# Crystals of space group I-4m2 that contain tellurium: mean nearest-neighbour distance, lattice parameter c and minimum direct gap

For 6 crystals of space group I-4m2 that contain tellurium I computed the mean nearest-neighbour distance, lattice parameter c and minimum direct gap with vdW-DF-C09 in SIESTA, and the results are collected in the table below. The mean atomic mass given in the table is derived from the formula alone.

```
crystal   mean nearest-neighbour distance (Å)  mean atomic mass (u)  c (Å)  minimum direct gap (eV)
Zn3TeSe2                                 2.51                    80  17.44                    1.027
Mg3TeSe2                                 2.64                    60  18.30                    2.215
Cd3TeSe2                                 2.68                   104  18.61                    0.480
MgZn2Te3                                 2.70                    90  18.84                    1.498
Zn2CdTe3                                 2.70                   104  18.92                    0.932
Zn2HgTe3                                 2.71                   119  18.96                    0.427
```

On the whole, a larger minimum direct gap goes along with a lower mean atomic mass in this set. The trend breaks for MgZn2Te3 relative to Zn3TeSe2, where a larger minimum direct gap (1.498 eV rather than 1.027 eV) comes with a mean atomic mass that is higher, namely 90 u rather than 80 u. Looking at the minimum direct gap, the extremes are Mg3TeSe2 at 2.215 eV and Zn2HgTe3 at 0.427 eV.